Using CP2K 2026.2, I obtained the density, minimum optical phonon frequency and lattice parameter a of 6 crystals of space group Pm-3m that contain carbon at the LDA level. These calculated values are listed in the table. The mean atomic mass is given for reference and comes from the chemical formula, not from any calculation.

```
crystal  mean atomic mass (u)  density (g/cm³)  min. optical phonon at Γ (cm⁻¹)   a (Å)
Ti3AlC                   36.5             4.39                           230.29  4.1028
Ti3InC                   54.1             6.23                           170.53  4.1623
Ti3CdC                   53.6             6.20                           163.68  4.1564
ZnNi3C                   50.7             8.40                           147.78  3.6867
CdNi3C                   60.1             9.25                           128.21  3.7784
AlNi3C                   43.0             7.10                           105.20  3.6909
```

On the whole, the density falls as the minimum optical phonon frequency rises: where the minimum optical phonon frequency is higher, the density is mostly lower. I find a departure from this tendency in Ti3InC and Ti3CdC. The minimum optical phonon frequency is 170.53 cm⁻¹ for Ti3InC and 163.68 cm⁻¹ for Ti3CdC, so it is higher for Ti3InC, yet the density of Ti3InC, 6.23 g/cm³, is higher than the 6.20 g/cm³ of Ti3CdC. Averaged over the 3 crystals that contain titanium, the density is 5.61 g/cm³. For the other crystals the mean is 8.25 g/cm³. In this set, the density is highest for CdNi3C and lowest for Ti3AlC, at 9.25 g/cm³ and 4.39 g/cm³ respectively.